Calculated density and band gap for crystals of space group Cmcm that contain iodine

For 13 crystals of space group Cmcm that contain iodine, the density and band gap were calculated at the r2SCAN level using VASP. The results are collected in the following table. Note on the columns: the mean atomic mass is obtained from the formula, not from the calculations.

| crystal | density (g/cm³) | mean atomic mass (u) | band gap (eV) |
|---|---|---|---|
| CsCaI3 | 4.095 | 111 | 3.97 |
| CsBaI3 | 4.080 | 130 | 4.15 |
| KI | 3.276 | 83 | 4.21 |
| AgI | 6.718 | 117 | 1.05 |
| CuI | 6.265 | 95 | 0.47 |
| TlI | 6.849 | 166 | 2.52 |
| AgPbI3 | 6.264 | 139 | 1.93 |
| TlGeI3 | 5.873 | 132 | 1.86 |
| AuI | 9.297 | 162 | 0.00 |
| SrTlI3 | 5.101 | 135 | 3.80 |
| CsPbI3 | 5.092 | 144 | 2.77 |
| CsSnI3 | 4.604 | 126 | 1.94 |
| LiI | 3.590 | 67 | 4.73 |

Crystals with a higher density tend to have a smaller band gap. The trend does not hold for every pair. TlI has the higher density (6.849 g/cm³ against 5.873 g/cm³), yet its band gap is larger than that of TlGeI3 (2.52 eV against 1.86 eV).